For 14 crystals of space group I-4m2 that contain arsenic the calculated maximum atomic spin moment and mean nearest-neighbour distance are given below. The calculations used PBEsol and were run in VASP.

```
crystal,max. spin moment of an atom (μB),mean nearest-neighbour distance (Å)
LaGdAs2O8,6.8,1.8237
RbMn2AsSe,3.9,2.5799
SrMnAuAs2,3.7,2.7243
SrMnAgAs2,3.6,2.7198
SrLiMnAs2,3.5,2.6427
SrMnCuAs2,3.3,2.6083
SrMnNiAs2,2.9,2.5512
RbZrFeAs2,2.8,2.7872
CaMnFeAs2,2.2,2.4893
SrMnCoAs2,1.6,2.5029
SrVNiAs2,1.1,2.5674
BaCoPtAs2,1.0,2.6190
CaCoAgAs2,0.8,2.6235
CaCoNiAs2,0.6,2.4779
```

Sorting by maximum atomic spin moment does not bring the mean nearest-neighbour distances into any recognisable order. The calculations do not establish that each of these crystals can be made. Some of them are, for now, only on paper.